### Films with (110) faces that contain cobalt compared by net spin moment per atom, density of states near the Fermi level and work function

For 12 films with (110) faces that contain cobalt the table gives net spin moment per atom, density of states near the Fermi level and work function, each value calculated at the PBE level with GPAW 26.7.0. Before any of this, the structures had been relaxed with a different method, PBEsol.

| crystal | crystal structure | film | net moment per atom (μB) | DOS within 0.2 eV of the Fermi level (states/eV per atom) | work function (eV) |
|---|---|---|---|---|---|
| CoPt(110) | P4/mmm | 9.4 Å | 1.15 | 1.322 | 5.082 |
| Co(110) | fcc | 6.1 Å | 1.70 | 1.189 | 3.506 |
| MnCo(110) | CsCl type | 9.9 Å | 1.96 | 1.117 | 4.738 |
| MnCo2Ge(110) | Heusler | 4.0 Å | 1.14 | 1.048 | 4.494 |
| FeCo3(110) | Pmmm | 6.0 Å | 1.90 | 0.946 | 3.785 |
| Fe3Co5Pt2(110) | – | 10 Å, Pt at the surface | 1.73 | 0.908 | 5.416 |
| FeCo(110) | CsCl type | 5.9 Å | 2.24 | 0.782 | 3.914 |
| MnAlGaCo(110) | – | 8 Å, Ga at the surface | 0.76 | 0.777 | 4.722 |
| MnBe2Co(110) | Heusler | 7.4 Å | 0.84 | 0.625 | 4.840 |
| CoCuAg2(110) | P4mm | 3.8 Å | 0.43 | 0.586 | 4.548 |
| CoSi(110) | CsCl type | 11.7 Å | 0.23 | 0.567 | 4.835 |
| Co3Ni2Si10(110) | – | 10 Å, Ni at the surface | 0.04 | 0.452 | 4.724 |

The net spin moment per atom and the density of states near the Fermi level go the same way on the whole, in that the larger the one, the higher the other, as a rule rather than without fail. Compare FeCo(110) with CoPt(110). The net spin moment per atom is larger for FeCo(110) (2.24 μB against 1.15 μB), but the density of states near the Fermi level of FeCo(110) is lower (0.782 states/eV per atom against 1.322 states/eV per atom).

Of the crystals here, 3 contain iron. Their mean net spin moment per atom is 1.96 μB, against 0.92 μB for the others. Of all the crystals here, the net spin moment per atom is largest for FeCo(110) (2.24 μB) and smallest for Co3Ni2Si10(110) (0.04 μB).